**Computed minimum direct gaps for a set of crystals of space group P3_121**

The table lists the minimum direct gaps of 6 crystals of space group P3_121, calculated with G0W0@PBE in VASP 6.6.1. Before these calculations, the structures had been relaxed using PBEsol. The mean atomic mass given for each crystal follows from its formula alone.

```
crystal,minimum direct gap (eV),mean atomic mass (u)
SiO2,9.19,20.0
CdF2,4.34,50.1
GeO2,6.02,34.9
BeCl2,9.32,26.6
CO2,9.31,14.7
BeF2,13.13,15.7
```

Where the mean atomic mass is higher, the minimum direct gap is usually smaller, although the relation is not strict. Compare BeCl2 and SiO2: the mean atomic mass is higher for BeCl2 (26.6 u as opposed to 20.0 u), yet the minimum direct gap of BeCl2 is larger, at 9.32 eV against 9.19 eV. Of the crystals listed, BeF2 has the largest minimum direct gap (13.13 eV) and CdF2 the smallest (4.34 eV).